Listed below are 9 films that contain sulfur with their electron affinity, minimum direct gap and ionisation energy, as obtained from PBE+D3(BJ) calculations in Quantum ESPRESSO. Lattice parameters and atomic positions come from an earlier relaxation with PBEsol.

```
crystal            crystal structure                    film  electron affinity (eV)  minimum direct gap (eV)  ionisation energy (eV)
Cd2HgSeS2(11-20)                P3m1                   8.4 Å                     4.5                      1.2                     5.7
CdS(11-20)                  wurtzite                  10.3 Å                     4.3                      1.8                     6.0
Cd2SeS(11-20)                   P3m1                   8.4 Å                     4.2                      1.8                     5.9
Cd2HgSe2S(100)                  Imm2                   4.3 Å                     4.1                      1.5                     5.6
Li2Ga2SeS3(11-20)                  –  8 Å, Se at the surface                     4.0                      2.0                     6.0
Be2CdHgS4(11-20)                P3m1                   9.3 Å                     4.0                      1.6                     5.6
InAgTeS(11-20)                   R3m                   4.0 Å                     3.3                      2.6                     5.8
RbSO2F(001)                   P2_1/m                  20.4 Å                     2.2                      4.1                     6.3
BaS(110)                   rock salt                  20.2 Å                     2.1                      1.7                     3.8
```

Where the minimum direct gap is larger, the ionisation energy is mostly higher as well. The tendency does not hold in every case. Compare BaS(110) and Cd2HgSeS2(11-20): the former has the larger minimum direct gap (1.7 eV against 1.2 eV), but its ionisation energy is lower (3.8 eV against 5.7 eV). Of all entries, RbSO2F(001) has the largest minimum direct gap, 4.1 eV, and Cd2HgSeS2(11-20) the smallest minimum direct gap, 1.2 eV.